The table lists the densities of states near the Fermi level of 8 crystals of three elements, as calculated with LDA in CP2K 2026.2. The calculations were performed on structures previously relaxed at the PBEsol level. No calculation is required for the mean atomic mass, which is determined by the formula.

| crystal | DOS within 0.2 eV of the Fermi level (states/eV per atom) | mean atomic mass (u) |
|---|---|---|
| Mg4VN4 (P-43m) | 0.337 | 22.7 |
| B3SbN2 (I-4m2) | 0.193 | 30.4 |
| Ti2AlN (P6_3/mmc) | 0.458 | 34.2 |
| Mn2CdSi (P4/mmm) | 0.620 | 62.6 |
| Y3ZnN (Pm-3m) | 0.856 | 69.2 |
| FeCuSe2 (R-3m) | 0.654 | 69.3 |
| Tl2MoB2 (Imm2) | 0.380 | 105.3 |
| In2Ag3Sn2 (I4mm) | 0.310 | 113.0 |

The density of states near the Fermi level ranges from 0.193 states/eV per atom for B3SbN2 to 0.856 states/eV per atom for Y3ZnN. Within this set of crystals, the density of states near the Fermi level shows no evident dependence on the mean atomic mass.